Crystals that contain phosphorus: formation energy and heat capacity at 300 K

The table below lists 16 crystals that contain phosphorus with their formation energy and heat capacity at 300 K, all of them calculated with PET-OMAD-S in UPET.

```json
[
  {"crystal": "La4P3S", "structure": "Pm-3m", "formation energy (eV/atom)": -1.6263, "isobaric heat capacity at 300 K (J/(K·mol of atoms))": 24.3},
  {"crystal": "In3Sb2P", "structure": "Imm2", "formation energy (eV/atom)": -0.0959, "isobaric heat capacity at 300 K (J/(K·mol of atoms))": 23.8},
  {"crystal": "In2AsP", "structure": "R3m", "formation energy (eV/atom)": -0.1944, "isobaric heat capacity at 300 K (J/(K·mol of atoms))": 23.3},
  {"crystal": "Y4PS3", "structure": "Pm-3m", "formation energy (eV/atom)": -2.0755, "isobaric heat capacity at 300 K (J/(K·mol of atoms))": 23.2},
  {"crystal": "BaSrLi2P2", "structure": "Imm2", "formation energy (eV/atom)": -0.9553, "isobaric heat capacity at 300 K (J/(K·mol of atoms))": 23.0},
  {"crystal": "In4AsP3", "structure": "I-42m", "formation energy (eV/atom)": -0.2002, "isobaric heat capacity at 300 K (J/(K·mol of atoms))": 23.0},
  {"crystal": "Ir2P", "structure": "antifluorite", "formation energy (eV/atom)": -0.4500, "isobaric heat capacity at 300 K (J/(K·mol of atoms))": 22.9},
  {"crystal": "InP", "structure": "wurtzite", "formation energy (eV/atom)": -0.2005, "isobaric heat capacity at 300 K (J/(K·mol of atoms))": 22.7},
  {"crystal": "ScP", "structure": "rock salt", "formation energy (eV/atom)": -1.5531, "isobaric heat capacity at 300 K (J/(K·mol of atoms))": 22.4},
  {"crystal": "Al4Sb3P", "structure": "P-43m", "formation energy (eV/atom)": -0.1917, "isobaric heat capacity at 300 K (J/(K·mol of atoms))": 22.4},
  {"crystal": "ZnGeP2", "structure": "I-42d", "formation energy (eV/atom)": -0.2094, "isobaric heat capacity at 300 K (J/(K·mol of atoms))": 22.0},
  {"crystal": "NbP", "structure": "WC type", "formation energy (eV/atom)": -1.0935, "isobaric heat capacity at 300 K (J/(K·mol of atoms))": 21.9},
  {"crystal": "AlInP2", "structure": "R3m", "formation energy (eV/atom)": -0.3625, "isobaric heat capacity at 300 K (J/(K·mol of atoms))": 21.8},
  {"crystal": "TaP2", "structure": "C2/m", "formation energy (eV/atom)": -0.7776, "isobaric heat capacity at 300 K (J/(K·mol of atoms))": 21.8},
  {"crystal": "MoP", "structure": "Pnma", "formation energy (eV/atom)": -0.6723, "isobaric heat capacity at 300 K (J/(K·mol of atoms))": 21.8},
  {"crystal": "WP", "structure": "WC type", "formation energy (eV/atom)": -0.4885, "isobaric heat capacity at 300 K (J/(K·mol of atoms))": 21.5}
]
```

Knowing the formation energy of a crystal here doesn't tell you much about its heat capacity at 300 K, since the two aren't related in any obvious way. If you run down the column, La4P3S has the highest heat capacity at 300 K at 24.3 J/(K·mol of atoms), and WP has the lowest at 21.5 J/(K·mol of atoms).